**Substitution energy and density of states near the Fermi level of phosphorus-doped crystals**

This record gives calculated substitution energy and density of states near the Fermi level for 10 phosphorus-doped crystals. The calculations were run in VASP 6.6.1 with r2SCAN.

| crystal | crystal structure | defect | substitution energy (eV) | DOS within 0.4 eV of the Fermi level (states/eV per atom) |
|---|---|---|---|---|
| Mo3B2 | P4/mbm | P-doped, cell of 30 atoms | 0.902 | 0.52 |
| WB3 | R-3m | P-doped, cell of 32 atoms | 2.667 | 0.15 |
| Hf8N5 | P-4m2 | P-doped, cell of 26 atoms | 3.132 | 0.43 |
| Cu4O3 | I4_1/amd | P-doped, cell of 28 atoms | 3.380 | 0.24 |
| Tl5Te3 | I4/mcm | P-doped, cell of 32 atoms | 1.848 | 0.40 |
| Si3C | R-3m | P-doped, cell of 32 atoms | -0.506 | 0.14 |
| Si3Ge2Sn2C3 | P3m1 | P-doped, cell of 30 atoms | 1.169 | 0.15 |
| Sc3ZrN4 | Pm-3m | P-doped, cell of 32 atoms | 3.291 | 0.15 |
| Ag3BiTe4 | C2/m | P-doped, cell of 24 atoms | 1.216 | 0.44 |
| Ti5Se4 | I4/m | P-doped, cell of 27 atoms | 0.284 | 0.78 |

No clear relation between the density of states near the Fermi level and the substitution energy was found in this table. The defects were treated as neutral. Energies were referenced to exchange of atoms with the pure elements.